Computed values: elastic constant C33, longitudinal speed of sound and density of crystals that contain oxygen

The unnamed code was used with PBE to calculate the elastic constant C33, longitudinal speed of sound and density of 16 crystals that contain oxygen. The table gives the results.

```
crystal             C33 (GPa)  longitudinal speed of sound (km/s)  density (g/cm³)
HgSnCO (R3m)           208.72                               4.349              8.4
Ti2SnPb3O9 (P4mm)       50.58                               3.858              7.5
LiSn2BiO6 (P4/mmm)     272.65                               5.901              6.8
GaInO3 (P6_3/mmc)      255.17                               6.422              6.5
BaSrNb2O6 (P4/mmm)     319.24                               6.860              6.1
LuYAl2O6 (P-3m1)       273.12                               7.074              5.8
BaSnSO2 (P4/mmm)       149.79                               5.320              5.7
ReMoO6 (P4mm)          198.58                               7.262              5.7
MnCoO3 (R-3)           276.31                               6.717              5.6
CaWO4 (I4_1/amd)       131.43                               4.486              5.1
KNbO3 (R3m)            190.84                               5.600              4.5
GeO2 (P3_221)           95.05                               4.233              4.0
MoO3 (P6/mmm)          494.47                               8.693              3.9
ScAl3O6 (R3)           346.73                               9.596              3.9
CsScMo2O8 (P-3m1)       17.31                               3.629              3.3
SiO2 (P4_12_12)         46.19                               5.704              2.2
```

The longitudinal speed of sound is highest for ScAl3O6 and lowest for CsScMo2O8. The values are 9.596 km/s and 3.629 km/s. The elastic constant C33 tends to follow the longitudinal speed of sound. It is mostly higher where the longitudinal speed of sound is higher. SiO2 and HgSnCO break the tendency. With 5.704 km/s, the longitudinal speed of sound of SiO2 is higher than the 4.349 km/s of HgSnCO. Its elastic constant C33, 46.19 GPa, is lower than the 208.72 GPa of HgSnCO. Split the table in two. The 4 crystals that contain tin average 4.857 km/s in longitudinal speed of sound. The others average 6.356 km/s.

These calculations do not tell whether each crystal can be made. Some of them are only hypothetical.